**Table of volume per atom and density for crystals of two elements**

This entry collects volume per atom and density for 11 crystals of two elements. The values come from PBEsol+D4 calculations carried out in VASP 6.6.1. No calculation is needed for the mean atomic mass, which is determined by the formula.

| crystal | structure | volume per atom (Å³) | density (g/cm³) | mean atomic mass (u) |
|---|---|---|---|---|
| BaS | rock salt | 31.68 | 4.4 | 85 |
| SrCl2 | fluorite | 27.10 | 3.2 | 53 |
| BeTe | zinc blende | 21.64 | 5.2 | 68 |
| YbAl3 | Cu3Au type | 17.87 | 5.9 | 63 |
| TaP | I4_1md | 15.31 | 11.5 | 106 |
| SiF | CsCl type | 13.05 | 3.0 | 24 |
| TaN | P-62m | 11.15 | 14.5 | 97 |
| SnO2 | Pa-3 | 11.05 | 7.5 | 50 |
| AlNi3 | Cu3Au type | 10.71 | 7.9 | 51 |
| WC | WC type | 10.21 | 15.9 | 98 |
| BN | R3m | 8.65 | 2.4 | 12 |

The highest density here belongs to WC (15.9 g/cm³), and the lowest to BN (2.4 g/cm³). There is a broad tendency for the density and the mean atomic mass to rise together, with some exceptions.

AlNi3 and BaS run against this trend. The density of AlNi3 is higher (7.9 g/cm³ versus 4.4 g/cm³), while its mean atomic mass is lower (51 u versus 85 u). More room per atom, 31.68 Å³ against 10.71 Å³, explains why BaS is less dense than AlNi3 although its atoms are heavier. Density being mean atomic mass divided by volume per atom, the volume wins out here. Likewise, SnO2 has a higher density than SrCl2 (7.5 g/cm³ and 3.2 g/cm³ respectively), although its mean atomic mass, 50 u, is lower than the 53 u found for SrCl2. Although the atoms of SrCl2 are heavier, it is the less dense of the two, because they take up more room: 27.10 Å³ per atom against 11.05 Å³ for SnO2. Density is mean atomic mass divided by volume per atom, so the larger volume more than offsets the extra mass.